Computed elastic constant C13, Debye temperature, elastic constant C44 and density for crystals of space group P3m1

The table that follows reports the elastic constant C13, Debye temperature, elastic constant C44 and density of 14 crystals of space group P3m1, each calculated with PET-MAD-S 1.6 in UPET 0.3.1.

| crystal | C13 (GPa) | elastic Debye temperature (K) | C44 (GPa) | density (g/cm³) |
|---|---|---|---|---|
| TiNb2MoN4 | 138 | 732.2 | 198.9 | 7.715 |
| GaB2P3 | 56 | 706.3 | 90.0 | 3.578 |
| SiPbC2 | 66 | 469.7 | 71.2 | 7.580 |
| GePbC2 | 54 | 430.0 | 73.3 | 8.349 |
| Ga5InP6 | 36 | 390.2 | 40.0 | 4.256 |
| Mg4TeS3 | 36 | 302.0 | 17.6 | 2.655 |
| Ga2BSb3 | 30 | 291.7 | 35.1 | 5.688 |
| Ru3SiGe4 | 90 | 289.1 | 28.8 | 7.323 |
| Al3In3Sb4N2 | 39 | 234.0 | 21.0 | 5.202 |
| In8Sb3As2P3 | 31 | 230.0 | 20.7 | 5.342 |
| In2SbP | 30 | 225.4 | 19.4 | 5.270 |
| Al2In4Sb5P | 27 | 224.8 | 18.9 | 5.073 |
| Zn2Cd3HgS6 | 47 | 222.7 | 15.7 | 5.068 |
| Cd4Hg2Te3Se3 | 29 | 148.2 | 10.2 | 6.324 |

The Debye temperature ranges from 148.2 K for Cd4Hg2Te3Se3 up to 732.2 K for TiNb2MoN4. As a rule, though not without exceptions, a higher elastic constant C44 goes along with a higher Debye temperature in this set. An exception is Al3In3Sb4N2: its elastic constant C44 is higher than that of Mg4TeS3 (21.0 GPa against 17.6 GPa), yet its Debye temperature is lower (234.0 K against 302.0 K). For the 5 crystals that contain antimony, the mean Debye temperature comes to 241.2 K, against 410.0 K for all others.